### Maximum zone-centre phonon frequency without LO shift, band gap and Young's modulus of crystals that contain aluminium

Below are the maximum zone-centre phonon frequency without LO shift, band gap and Young's modulus of 11 crystals that contain aluminium. All values were calculated with PBE using the unnamed plane-wave code.

| crystal | max. phonon at Γ, no LO shift (cm⁻¹) | band gap (eV) | Young's modulus (GPa) |
|---|---|---|---|
| YScAl2O6 (P2_1/c) | 806.8 | 3.33 | 158.0 |
| V2Al (P4_2/mnm) | 461.8 | 0.00 | 210.4 |
| Ti2AlGa (Pmmm) | 308.2 | 0.00 | 175.4 |
| Al3CoRu2 (Pmmm) | 376.3 | 0.00 | 272.8 |
| K2NaAlAs2 (Ibam) | 314.5 | 1.02 | 35.4 |
| TiAl2GaSb4 (P-4m2) | 308.7 | 0.00 | 43.5 |
| AlGaWO6 (P-42_1m) | 845.4 | 1.38 | 284.2 |
| ScAlGa2O6 (R3) | 656.9 | 3.73 | 227.8 |
| AlGa5As6 (R3) | 335.1 | 0.39 | 98.5 |
| YAl3N4 (Cmmm) | 724.2 | 1.75 | 335.7 |
| MgHfAl2O6 (P4/mmm) | 841.8 | 2.12 | 288.0 |

At the top end of the Young's modulus column is YAl3N4 (335.7 GPa), and at the bottom end is K2NaAlAs2 (35.4 GPa). As a rough rule here, the higher the maximum zone-centre phonon frequency without LO shift, the higher the Young's modulus. YScAl2O6 and Al3CoRu2 go against this. The maximum zone-centre phonon frequency without LO shift of YScAl2O6 is higher (806.8 cm⁻¹ versus 376.3 cm⁻¹), but its Young's modulus, 158.0 GPa, is lower than the 272.8 GPa of Al3CoRu2. Ti2AlGa and TiAl2GaSb4 have almost the same maximum zone-centre phonon frequency without LO shift (308.2 cm⁻¹ and 308.7 cm⁻¹), but their Young's modulus differs clearly, 175.4 GPa against 43.5 GPa.